For 6 crystals of space group Imm2, the band gap, minimum optical phonon frequency and lattice parameter a were calculated with AM05, using SIESTA 5.4.2, and the results are collected in the following table. It should be kept in mind that the mean atomic mass is determined by the formula, not by the calculations.

```
crystal	band gap (eV)	min. optical phonon at Γ (cm⁻¹)	mean atomic mass (u)	a (Å)
AlIn2P3	1.4	68.63	58.3	4.08
AlIn2SbN2	0.0	64.64	67.7	3.36
AlIn2Sb3	0.3	44.21	103.7	4.55
Hg3SeS2	0.0	35.97	124.1	4.21
AlIn2As3	0.4	55.56	80.2	4.23
Ga2InSb3	0.0	47.10	103.3	4.44
```

The ranking by minimum optical phonon frequency is the precise inverse of the ranking by mean atomic mass for every crystal in the table. In the series AlIn2P3 68.63 cm⁻¹, AlIn2As3 55.56 cm⁻¹, AlIn2Sb3 44.21 cm⁻¹, a single element is replaced by the next one down its group, and the minimum optical phonon frequency falls at each step.